A table of maximum shift of a host atom and outward shift of the neighbours for point defects in crystals that contain oxygen

The table below gives the maximum shift of a host atom and outward shift of the neighbours for 13 point defects in crystals that contain oxygen. All numbers come from rigid-ion Morse calculations run in LAMMPS 22 Jul 2025.

```json
[
  {"crystal": "Mg2ZnO3", "crystal structure": "P-3m1", "defect": "Mg-on-Zn antisite, cell of 24 atoms", "max. shift of a host atom (Å)": 0.01, "mean outward shift of neighbours (Å)": 0.01},
  {"crystal": "MgZn3O4", "crystal structure": "Pm-3m", "defect": "Zn-on-Mg antisite, cell of 32 atoms", "max. shift of a host atom (Å)": 0.01, "mean outward shift of neighbours (Å)": -0.01},
  {"crystal": "MgZn4O5", "crystal structure": "I-4", "defect": "Mg-on-Zn antisite, cell of 30 atoms", "max. shift of a host atom (Å)": 0.02, "mean outward shift of neighbours (Å)": 0.02},
  {"crystal": "MgZn2O3", "crystal structure": "P3m1", "defect": "Mg-on-Zn antisite (site 1 of 2), +0.75% biaxial strain in the (0001) plane, cell of 24 atoms", "max. shift of a host atom (Å)": 0.03, "mean outward shift of neighbours (Å)": 0.02},
  {"crystal": "MgZn5O6", "crystal structure": "Cm", "defect": "Mg-on-Zn antisite (site 5 of 5), cell of 24 atoms", "max. shift of a host atom (Å)": 0.03, "mean outward shift of neighbours (Å)": 0.02},
  {"crystal": "Si3GeO8", "crystal structure": "Immm", "defect": "Ge-on-Si antisite (site 2 of 2), cell of 36 atoms", "max. shift of a host atom (Å)": 0.05, "mean outward shift of neighbours (Å)": 0.04},
  {"crystal": "SiGeO4", "crystal structure": "P2_1/c", "defect": "Ge-on-Si antisite, cell of 36 atoms", "max. shift of a host atom (Å)": 0.05, "mean outward shift of neighbours (Å)": 0.04},
  {"crystal": "SiGe2SnO8", "crystal structure": "Cmm2", "defect": "Sn-on-Ge antisite (site 2 of 2), cell of 24 atoms", "max. shift of a host atom (Å)": 0.11, "mean outward shift of neighbours (Å)": 0.09},
  {"crystal": "GeSn3O8", "crystal structure": "P2/m", "defect": "Ge-on-Sn antisite (site 1 of 2), cell of 24 atoms", "max. shift of a host atom (Å)": 0.11, "mean outward shift of neighbours (Å)": -0.10},
  {"crystal": "SnSiO4", "crystal structure": "I4_1/amd", "defect": "Si-on-Sn antisite, cell of 36 atoms", "max. shift of a host atom (Å)": 0.21, "mean outward shift of neighbours (Å)": -0.02},
  {"crystal": "CaZnO2", "crystal structure": "P3m1", "defect": "Ca-on-Zn antisite (site 2 of 3), cell of 36 atoms", "max. shift of a host atom (Å)": 0.28, "mean outward shift of neighbours (Å)": 0.28},
  {"crystal": "SiGeSn2O8", "crystal structure": "Immm", "defect": "Si-on-Sn antisite, cell of 24 atoms", "max. shift of a host atom (Å)": 0.31, "mean outward shift of neighbours (Å)": -0.12},
  {"crystal": "Zr2SiGeO8", "crystal structure": "I-4", "defect": "Si-on-Zr antisite (site 2 of 2), cell of 24 atoms", "max. shift of a host atom (Å)": 0.32, "mean outward shift of neighbours (Å)": -0.04}
]
```

Knowing the maximum shift of a host atom of a crystal in this table does not help much to guess its outward shift of the neighbours. The Ca-on-Zn antisite in CaZnO2 has an outward shift of the neighbours of 0.28 Å. This is the largest outward shift of the neighbours in the table. The Si-on-Sn antisite in SiGeSn2O8 has the smallest outward shift of the neighbours, at -0.12 Å.